# Calculation record: change in volume per atom and distance to the site's neighbours of point defects in crystals that contain aluminium

This table contains 7 point defects in crystals that contain aluminium. For each, the change in volume per atom and distance to the site's neighbours were calculated with PET-OMat-S in UPET 0.3.1.

```
crystal	crystal structure	defect	change in volume (%)	mean distance to neighbours (Å)
AlGaAg2O4	P-3m1	Si-doped, cell of 32 atoms	-0.45	1.86
Al2CoIr	P4/mmm	25% Ga	0.82	2.73
TiTaNbAl9	Fmm2	Ga-doped, cell of 36 atoms	0.03	2.83
Al2CoRu	Heusler	Mn-doped, cell of 32 atoms	0.08	2.59
AlCo	NiAs type	25% In	8.18	2.76
HfAl2	cubic Laves	3.12% Au	0.08	2.62
GaAlP2	Pmn2_1	25% Cd, +1.5% biaxial strain in the (001) plane	2.26	2.54
```

The table shows no clear relation between the distance to the site's neighbours and the change in volume per atom. The distance to the site's neighbours ranges from 1.86 Å for Si-doped AlGaAg2O4 to 2.83 Å for Ga-doped TiTaNbAl9. Al2CoIr with 25% Ga and AlCo with 25% In have nearly the same distance to the site's neighbours (2.73 Å and 2.76 Å) but clearly different changes in volume per atom (0.82 % and 8.18 %).